For 7 crystals of space group I2_12_12_1, the band gaps were calculated with VASP 6.6.1 at the LAK level. The results are given in the table. The crystal structures had been relaxed beforehand with r2SCAN. The column for the mean atomic mass is given by the formula and does not depend on the calculations. The possibility of making all of these crystals is not shown by these calculations, and some of the crystals exist only on paper.

| crystal | band gap (eV) | mean atomic mass (u) |
|---|---|---|
| Sr2Au3PdGe4 | 0.00 | 116 |
| CdPbAsP | 0.00 | 106 |
| CdSiAsP | 1.79 | 62 |
| TiSeS | 1.38 | 53 |
| AlBAs2 | 1.56 | 47 |
| CaSiAsP | 1.68 | 44 |
| InCuSiO4 | 0.00 | 39 |

The 4 crystals that contain arsenic have a mean band gap of 1.26 eV, while the mean for the others is 0.46 eV. No systematic dependence of the band gap on the mean atomic mass can be discerned from these data.